**Table of degree of spin polarisation near the Fermi level and maximum atomic spin moment for crystals that contain iron**

The table lists the degree of spin polarisation near the Fermi level and maximum atomic spin moment of 6 crystals that contain iron. All values were calculated with PBEsol in GPAW 26.7.0.

| crystal | structure | degree of spin polarisation (%) | max. spin moment of an atom (μB) |
|---|---|---|---|
| AlFe2BiO6 | R3 | 100.00 | 3.59 |
| LaFe2BiO6 | R3 | 100.00 | 3.43 |
| Cs2FeCl4 | I4/mmm | 100.00 | 3.41 |
| Y2MnFePb2 | P-4m2 | 37.42 | 3.29 |
| FeCo | Cmm2 | 61.32 | 2.52 |
| VFe2 | CdI2 type | 12.00 | 0.92 |

The degree of spin polarisation near the Fermi level mostly follows the maximum atomic spin moment. A larger maximum atomic spin moment usually comes with a higher degree of spin polarisation near the Fermi level. Y2MnFePb2 and FeCo go against this. Although Y2MnFePb2 has the larger maximum atomic spin moment of the two (3.29 μB and 2.52 μB), its degree of spin polarisation near the Fermi level of 37.42 % is lower than the 61.32 % of FeCo. These are calculated crystals, and the calculations do not show that all of them can be made. Some have never existed outside of paper.